The following table holds calculated values. It gives the maximum shift of a host atom, outward shift of the neighbours and density of states near the Fermi level for 9 lithium vacancies in crystals that contain lithium. The calculations used PBEsol in GPAW.

| crystal | crystal structure | defect | max. shift of a host atom (Å) | mean outward shift of neighbours (Å) | DOS within 0.4 eV of the Fermi level (states/eV per atom) |
|---|---|---|---|---|---|
| LiFeP | P4/nmm | Li vacancy, cell of 23 atoms | 0.1 | -0.006 | 0.71 |
| Li | R-3m | Li vacancy (site 1 of 2), cell of 47 atoms | 0.1 | -0.034 | 0.47 |
| Li2GaRh | F-43m | Li vacancy (next to 4 Ga and 4 Li), cell of 31 atoms | 0.2 | -0.136 | 0.33 |
| Li3Pb | Fm-3m | Li vacancy (next to 4 Li and 4 Pb), cell of 31 atoms | 0.2 | -0.131 | 0.34 |
| LiZn | CsCl type | Li vacancy, cell of 31 atoms | 0.2 | -0.232 | 0.32 |
| LiGa | Fd-3m | Li vacancy, cell of 31 atoms | 0.4 | -0.187 | 0.10 |
| Li2CdGe | Heusler | Li vacancy, cell of 31 atoms | 0.4 | -0.208 | 0.30 |
| Li3GaIn | R3m | Li vacancy (next to 3 Ga, 4 In and 7 Li), cell of 34 atoms | 0.4 | -0.104 | 0.22 |
| Li2Ga | Cmcm | Li vacancy (14-fold site), cell of 35 atoms | 0.7 | -0.135 | 0.26 |

Crystals with a higher density of states near the Fermi level mostly have a smaller maximum shift of a host atom. The Li vacancy in Li2Ga and the Li vacancy in LiGa go against this tendency. The density of states near the Fermi level of the Li vacancy in Li2Ga is higher, at 0.26 states/eV per atom against 0.10 states/eV per atom. Yet its maximum shift of a host atom is larger, at 0.7 Å against 0.4 Å. 4 crystals in the table contain gallium. Their mean density of states near the Fermi level is 0.23 states/eV per atom. The mean for the other crystals is 0.43 states/eV per atom.